**Computed density, volume per atom and minimum direct gap of selected crystals of four elements**

Calculations with PBE+D3(BJ) in VASP 6.6.1 provide the density, volume per atom and minimum direct gap of the 13 crystals of four elements compiled below. The mean atomic mass requires no calculation, since it is fixed by the chemical formula.

<table>
<tr><th>crystal</th><th>structure</th><th>density (g/cm³)</th><th>volume per atom (Å³)</th><th>mean atomic mass (u)</th><th>minimum direct gap (eV)</th></tr>
<tr><td>InAgH4O4</td><td>P2/m</td><td>4.7</td><td>10.18</td><td>29.1</td><td>0.418</td></tr>
<tr><td>Sb2TeSeS</td><td>P2/m</td><td>5.9</td><td>27.06</td><td>96.4</td><td>0.440</td></tr>
<tr><td>Hf2TiSnS8</td><td>Cm</td><td>5.1</td><td>21.11</td><td>65.0</td><td>0.602</td></tr>
<tr><td>SiGeAs2Cl2</td><td>C2</td><td>3.0</td><td>29.28</td><td>53.6</td><td>1.198</td></tr>
<tr><td>Nb2PbAs2O9</td><td>I4/mmm</td><td>6.5</td><td>12.49</td><td>49.1</td><td>1.278</td></tr>
<tr><td>BiSbSe2I2</td><td>Pmn2_1</td><td>6.6</td><td>31.33</td><td>123.7</td><td>1.387</td></tr>
<tr><td>MgAl2SiO6</td><td>P-3m1</td><td>3.3</td><td>10.16</td><td>20.2</td><td>1.413</td></tr>
<tr><td>Al2Ga5InS8</td><td>P3m1</td><td>3.7</td><td>21.94</td><td>48.4</td><td>1.450</td></tr>
<tr><td>Cd2SbPS6</td><td>Cm</td><td>4.2</td><td>22.75</td><td>57.0</td><td>1.502</td></tr>
<tr><td>CaMgHN</td><td>I4_1md</td><td>2.5</td><td>12.99</td><td>19.8</td><td>1.682</td></tr>
<tr><td>Li2Be2SeC</td><td>P4mm</td><td>3.2</td><td>10.60</td><td>20.5</td><td>1.852</td></tr>
<tr><td>NaAsNF</td><td>R3m</td><td>4.2</td><td>12.88</td><td>32.7</td><td>2.133</td></tr>
<tr><td>LiYPCl</td><td>R3m</td><td>3.2</td><td>21.24</td><td>40.6</td><td>2.292</td></tr>
</table>

Crystals with a larger volume per atom tend to have a higher mean atomic mass. CaMgHN and InAgH4O4 depart from this tendency. CaMgHN has the larger volume per atom (12.99 Å³ against 10.18 Å³), yet its mean atomic mass (19.8 u) is lower than that of InAgH4O4 (29.1 u).

The calculations say nothing about whether all of these crystals can be made, and some of them exist only on paper.